We calculated the density, Young's modulus and lattice parameter c of 6 crystals of space group P4mm that contain rhodium with r2SCAN. The calculations were run in the unnamed code. The results are in the table. Unlike the other columns, the mean atomic mass is not calculated. It is taken from the formula.

| crystal | density (g/cm³) | mean atomic mass (u) | Young's modulus (GPa) | c (Å) |
|---|---|---|---|---|
| Cu2PtRh | 13.51 | 106.3 | 205.97 | 7.13 |
| PtRhRu2 | 14.84 | 125.0 | 431.80 | 7.71 |
| TiTaAlRh | 9.44 | 89.7 | 220.13 | 7.73 |
| PtRhIr2 | 19.73 | 170.6 | 432.74 | 7.74 |
| PtRhMo2 | 13.53 | 122.5 | 256.18 | 8.08 |
| Al3NiPtRh | 9.22 | 72.9 | 188.31 | 9.12 |

In the table, the Young's modulus ranges from 188.31 GPa for Al3NiPtRh to 432.74 GPa for PtRhIr2. So PtRhIr2 has the highest Young's modulus and Al3NiPtRh the lowest Young's modulus. There is a trend in the table. Crystals with a higher Young's modulus tend to have a higher mean atomic mass.

Compare TiTaAlRh with Cu2PtRh. The Young's modulus is higher for TiTaAlRh (220.13 GPa) than for Cu2PtRh (205.97 GPa). But the mean atomic mass of TiTaAlRh (89.7 u) is lower than that of Cu2PtRh (106.3 u). The Young's modulus of PtRhRu2 (431.80 GPa) is close to that of PtRhIr2 (432.74 GPa). The mean atomic mass is not close, though. It is 125.0 u for PtRhRu2 and 170.6 u for PtRhIr2.